Please find below the minimum direct gap, formation energy and volume per atom of 6 crystals that contain arsenic, which I calculated with OFR2 in VASP.

```
crystal,structure,minimum direct gap (eV),formation energy (eV/atom),volume per atom (Å³)
CsNa2As,Heusler,1.03,-0.346,27.6
NaMg4As2P,P4/mmm,1.20,-0.605,22.8
KMg4As2P,P4/mmm,1.42,-0.693,24.0
CsMg4As2P,P4/mmm,1.43,-0.733,25.5
RbMg4As2P,P4/mmm,1.46,-0.710,24.6
Ba2TaAsO6,Fm-3m,2.25,-2.577,14.1
```

The formation energy and the minimum direct gap tend to move in opposite directions: crystals with a higher formation energy mostly show a smaller minimum direct gap. For RbMg4As2P and CsMg4As2P the tendency is reversed. The formation energy is −0.710 eV/atom for RbMg4As2P and −0.733 eV/atom for CsMg4As2P, while the minimum direct gap is 1.46 eV and 1.43 eV, so that the minimum direct gap of RbMg4As2P is larger despite its higher formation energy. At 2.25 eV, the minimum direct gap of Ba2TaAsO6 is the largest in the table. That of CsNa2As, at 1.03 eV, is the smallest.